Below are calculated maximum zone-centre phonon frequency without LO shift and band gap for 10 crystals of three elements. The values come from RPBE calculations run in the unnamed code.

```
crystal            max. phonon at Γ, no LO shift (cm⁻¹)  band gap (eV)
ZrTiH2 (Pmmm)                                      1320           0.00
CaSO4 (F-43m)                                      1056           4.76
VBC2 (P6_3mc)                                       795           0.00
LiAlO2 (R-3m)                                       695           5.97
BaTiO3 (R3m)                                        567           2.86
GaAlP2 (P3m1)                                       417           1.53
TiAlCu2 (P4/mmm)                                    312           0.00
VCo2Si (Heusler)                                    300           0.00
CrCo2Si (Heusler)                                   295           0.00
Cd4SeS3 (P3m1)                                      267           0.80
```

In this set, knowing the maximum zone-centre phonon frequency without LO shift gives no useful indication of the band gap. Crystals that contain oxygen, 3 in total, average 4.53 eV in band gap. The remaining crystals average 0.33 eV.